Summary of effective electron mass, effective hole mass and band gap for crystals that contain chlorine

Below are 6 crystals that contain chlorine. Their effective electron mass, effective hole mass and band gap were calculated using PBE+D3 as implemented in GPAW. All structures were relaxed with PBE+D3(BJ) before these calculations. The mean atomic mass is not a calculated result but follows from the formula.

```
crystal             electron mass (mₑ)  hole mass (mₑ)  mean atomic mass (u)  band gap (eV)
BeCl2 (Ibam)                      0.67             3.1                 26.64          6.512
Bi4S4BrCl3 (Pm)                   0.49             0.7                 95.87          1.823
Bi2S2BrCl (Pmn2_1)                0.44             0.8                 99.57          1.858
Bi4S4Br3Cl (Pm)                   0.43             0.8                103.28          1.865
CdHgCl4 (C2/m)                    0.41             1.3                 75.80          2.423
Ag4I3Cl (P3m1)                    0.24             0.7                105.95          1.115
```

The effective electron mass ranges from 0.24 mₑ for Ag4I3Cl to 0.67 mₑ for BeCl2. The mean atomic mass generally runs against the effective electron mass: where one is larger, the other is usually lower. One exception is Bi2S2BrCl, whose effective electron mass of 0.44 mₑ is larger than the 0.41 mₑ of CdHgCl4, whilst its mean atomic mass, 99.57 u, is higher than 75.80 u.